**Density and volume per atom for a set of crystals with the rock-salt structure that contain oxygen**

The table below lists the density and volume per atom of 11 crystals with the rock-salt structure that contain oxygen, as calculated with PET-MAD-S 1.6 in UPET 0.3.1. The values of the mean atomic mass follow directly from the chemical formula and are not calculated results.

| crystal | mean atomic mass (u) | density (g/cm³) | volume per atom (Å³) |
|---|---|---|---|
| LaO | 77.5 | 7.5 | 17.07 |
| BaO | 76.7 | 6.0 | 21.26 |
| CdO | 64.2 | 8.2 | 13.01 |
| SrO | 51.8 | 5.0 | 17.22 |
| ZnO | 40.7 | 7.0 | 9.69 |
| CuO | 39.8 | 7.2 | 9.14 |
| NiO | 37.3 | 7.1 | 8.69 |
| VO | 33.5 | 6.2 | 9.02 |
| CaO | 28.0 | 3.4 | 13.81 |
| MgO | 20.2 | 3.6 | 9.28 |
| BeO | 12.5 | 3.5 | 5.93 |

The volume per atom ranges from 5.93 Å³ for BeO to 21.26 Å³ for BaO. For most entries, a larger volume per atom is accompanied by a higher mean atomic mass. An exception is found in CaO and CuO: CaO has the larger volume per atom of the two (13.81 Å³ against 9.14 Å³), yet its mean atomic mass is lower than that of CuO (28.0 u against 39.8 u). Another deviation is observed for MgO relative to NiO. The volume per atom of MgO is larger (9.28 Å³ versus 8.69 Å³), whereas the mean atomic mass of MgO, at 20.2 u, is lower than that of NiO, at 37.3 u. Along BeO 5.93 Å³, MgO 9.28 Å³, CaO 13.81 Å³, SrO 17.22 Å³, BaO 21.26 Å³, where only one element moves down its group, each step is accompanied by a rise in the volume per atom.